Each of the 19 germanium vacancies in the table has been treated with PET-MAD-S 1.6 in UPET, and the maximum shift of a host atom and defect formation energy given there are the results of these calculations.

```
crystal      crystal structure                                                                 defect  max. shift of a host atom (Å)  defect formation energy (eV)
Hf2Ge                   I4/mcm                                           Ge vacancy, cell of 23 atoms                          0.037                          2.89
Si6GeSn                  P-42m                                           Ge vacancy, cell of 31 atoms                          0.534                          2.94
Ge2TeSe                   P3m1                             Ge vacancy (site 6 of 6), cell of 35 atoms                          0.275                          0.10
Si4GeC3                  P-43m                                           Ge vacancy, cell of 31 atoms                          0.166                          1.47
Si7Ge                       Cm                                           Ge vacancy, cell of 31 atoms                          0.665                          3.55
GeSn3                    P-4m2  Ge vacancy, −1.6% biaxial strain in the (001) plane, cell of 31 atoms                          0.467                          1.59
SiGe5                     Imm2                            Ge vacancy (next to 4 Ge), cell of 29 atoms                          0.403                          2.74
TiWSiGe                   Pmm2        Ge vacancy (next to 2 Ge, 4 Si, 4 Ti and 2 W), cell of 31 atoms                          0.751                          1.85
GeSe2                        –                                    Ge vacancy, sheet, cell of 35 atoms                          1.057                          2.14
Si2Ge9C                   P3m1                             Ge vacancy (site 2 of 9), cell of 47 atoms                          0.366                          3.06
Si2GeSnC2                   Cm                                           Ge vacancy, cell of 35 atoms                          0.401                          1.11
Ge3C                      P3m1                             Ge vacancy (site 4 of 6), cell of 31 atoms                          2.135                          1.49
SiGe                        Cm                             Ge vacancy (site 6 of 6), cell of 35 atoms                          0.419                          3.33
SiGe2C                      Cm                            Ge vacancy (next to 4 Ge), cell of 31 atoms                          0.449                          0.86
ZnGeP2                   I-42d                                           Ge vacancy, cell of 31 atoms                          0.069                          4.38
LaTiGe2                   Cmcm                             Ge vacancy (5-fold site), cell of 31 atoms                          0.057                          3.02
Ge                    P6_3/mmc                             Ge vacancy (site 1 of 2), cell of 31 atoms                          0.393                          2.48
Ge3SnTe2Se2                 Pm                             Ge vacancy (site 1 of 3), cell of 31 atoms                          0.455                          0.23
Ti2SiGe                   Pmmm                                           Ge vacancy, cell of 31 atoms                          0.100                          1.68
```

No clear relation between maximum shift of a host atom and defect formation energy emerges from this table. A mean defect formation energy of 0.82 eV holds for the 3 crystals that contain selenium, and one of 2.40 eV for all other entries.

The defects are neutral, and their energies refer to atoms exchanged with the pure elements.